We calculated static permittivity and density for 9 crystals of three elements with r2SCAN+D3(BJ)-ATM, running the unnamed code. The values follow.

```
crystal   structure  static relative permittivity  density (g/cm³)
LaBr2Cl          Pm                          9.38             4.70
ZnGeO3          R3c                         17.68             6.55
MgTiO3         P4mm                         12.82             3.25
LiTaO3          R3c                         36.70             7.51
ZnSnO3          R-3                         13.48             6.81
Ca4Bi2O      I4/mmm                         25.70             5.41
NaLiH2       P4/mmm                         69.88             1.21
Cs2SeBr6      Fm-3m                          7.36             4.39
GeSn3S8       I-42m                          9.59             3.77
```

Density ranges from 1.21 g/cm³ for NaLiH2 to 7.51 g/cm³ for LiTaO3. In these data, static permittivity does not follow density in any clear way. The 5 crystals that contain oxygen have a mean density of 5.91 g/cm³, the others one of 3.52 g/cm³.